# Table of films with (100) faces with their surface energy and mean nearest-neighbour distance

The table lists the surface energy and mean nearest-neighbour distance of 17 films with (100) faces, calculated with SevenNet-0 in SevenNet.

```
crystal,crystal structure,film,surface energy (J/m²),mean nearest-neighbour distance (Å)
TiSiO4(100),Cmmm,9.4 Å,0.7,1.793
Si2GeC(100),Pmn2_1,9.7 Å,0.7,2.018
AlCo2Ni(100),I4/mmm,5.3 Å,2.1,2.448
TiSi2(100),Cmcm,7.1 Å,1.5,2.482
BaAl4(100),I4/mmm,11.4 Å,0.6,2.853
Ti3Nb(100),I4/mmm,8.0 Å,1.8,2.756
RuRe3(100),Imm2,8.2 Å,3.1,2.583
CdHgS2(100),Pmn2_1,12.7 Å,0.2,2.532
Al2NiPt(100),I4/mmm,10.4 Å,1.0,2.530
W2MoSi6(100),Fmmm,4.5 Å,1.4,2.530
TaW(100),P2/m,6.6 Å,3.5,2.574
GaAlN2(100),P-4m2,7.9 Å,1.9,1.883
AlCu(100),C2/m,8.9 Å,1.1,2.451
CuBiSeO(100),P4/nmm,7.8 Å,0.3,2.306
Ti2N(100),rutile,7.4 Å,2.4,2.070
Sc3Al2N5(100),C2/m,8.8 Å,2.3,2.010
GaInO3(100),C2/m,12.7 Å,0.4,1.928
```

In this table, the surface energy and the mean nearest-neighbour distance show no clear relation. Of all entries, BaAl4(100) has the largest mean nearest-neighbour distance, at 2.853 Å, and TiSiO4(100) the smallest mean nearest-neighbour distance, at 1.793 Å.